The table lists maximum atomic spin moment, gap between filled and empty levels and change in volume per atom for 12 point defects in crystals that contain magnesium, calculated with HSE06 in the unnamed plane-wave code.

```
crystal      crystal structure                      defect  max. spin moment of an atom (μB)  gap between filled and empty levels (eV)  change in volume (%)
MgAl2O4                   Cmcm  Zn-doped, cell of 70 atoms                              0.58                                       1.3                  0.92
Mg2AlAgS4                I-42m  Na-doped, cell of 40 atoms                              0.07                                       0.1                  1.11
MgCu2SiSe4              Pmn2_1  Cl-doped, cell of 32 atoms                              0.29                                       1.2                  1.16
MgSe                  wurtzite  Sb-doped, cell of 48 atoms                              0.40                                       1.3                  1.63
MgMoO4                    C2/m  Ta-doped, cell of 24 atoms                              0.42                                       1.4                  1.09
BaMgF4                  Cmc2_1  Cu-doped, cell of 24 atoms                              0.84                                       4.9                  0.12
MgTe                  wurtzite  Mo-doped, cell of 48 atoms                              3.10                                       1.3                 −0.03
MgZn6Te2Se5                R3m  Fe-doped, cell of 42 atoms                              3.57                                       1.1                  0.14
Mg2C              antifluorite  Co-doped, cell of 48 atoms                              2.48                                       1.2                 −0.69
MgSiN2                  Pna2_1                    12.5% Sb                              0.21                                       1.2                  3.57
MgSiO3                    C2/c   B-doped, cell of 40 atoms                              0.68                                       2.4                 −2.18
MgO2                      Pa-3  Te-doped, cell of 48 atoms                              0.66                                       1.5                  4.40
```

As the maximum atomic spin moment rises, the change in volume per atom mostly falls. Compared with B-doped MgSiO3, Fe-doped MgZn6Te2Se5 has the larger maximum atomic spin moment (3.57 μB against 0.68 μB), yet its change in volume per atom of 0.14 % is larger than the −2.18 % of B-doped MgSiO3. The tendency fails for Te-doped MgO2 and Na-doped Mg2AlAgS4 too: although the maximum atomic spin moment of Te-doped MgO2 (0.66 μB) is larger than that of Na-doped Mg2AlAgS4 (0.07 μB), its change in volume per atom (4.40 %) is larger than that of Na-doped Mg2AlAgS4 (1.11 %). Te-doped MgO2 has the largest change in volume per atom (4.40 %), B-doped MgSiO3 the smallest change in volume per atom (−2.18 %).